For 10 crystals of space group C2/m, the table gives the density, band gap and volume per atom that VASP yields at the optPBE-vdW level. The mean atomic mass does not come from the calculations but follows from the formula.

```json
[
  {"crystal": "C11F7", "density (g/cm³)": 2.0, "band gap (eV)": 2.1, "mean atomic mass (u)": 14.73, "volume per atom (Å³)": 12.3},
  {"crystal": "ZnCd2C3N6", "density (g/cm³)": 4.4, "band gap (eV)": 2.2, "mean atomic mass (u)": 34.19, "volume per atom (Å³)": 12.8},
  {"crystal": "YCO", "density (g/cm³)": 4.5, "band gap (eV)": 3.1, "mean atomic mass (u)": 38.97, "volume per atom (Å³)": 14.4},
  {"crystal": "ZrO2", "density (g/cm³)": 4.5, "band gap (eV)": 4.4, "mean atomic mass (u)": 41.07, "volume per atom (Å³)": 15.2},
  {"crystal": "ZrSnO4", "density (g/cm³)": 5.1, "band gap (eV)": 3.1, "mean atomic mass (u)": 45.66, "volume per atom (Å³)": 15.0},
  {"crystal": "SnO2", "density (g/cm³)": 5.7, "band gap (eV)": 0.7, "mean atomic mass (u)": 50.24, "volume per atom (Å³)": 14.6},
  {"crystal": "LaCO", "density (g/cm³)": 5.3, "band gap (eV)": 3.0, "mean atomic mass (u)": 55.64, "volume per atom (Å³)": 17.5},
  {"crystal": "CoGe", "density (g/cm³)": 8.1, "band gap (eV)": 0.0, "mean atomic mass (u)": 65.78, "volume per atom (Å³)": 13.5},
  {"crystal": "SrCa2Te3", "density (g/cm³)": 4.4, "band gap (eV)": 1.7, "mean atomic mass (u)": 91.76, "volume per atom (Å³)": 34.5},
  {"crystal": "IrGe", "density (g/cm³)": 13.2, "band gap (eV)": 0.0, "mean atomic mass (u)": 132.43, "volume per atom (Å³)": 16.7}
]
```

- The volume per atom reaches its maximum for SrCa2Te3 (34.5 Å³) and its minimum for C11F7 (12.3 Å³).
- A larger volume per atom tends to go with a higher mean atomic mass in this set.
- An exception is ZrO2, whose volume per atom of 15.2 Å³ is larger than that of CoGe (13.5 Å³), while its mean atomic mass, 41.07 u, is lower than that of CoGe, 65.78 u.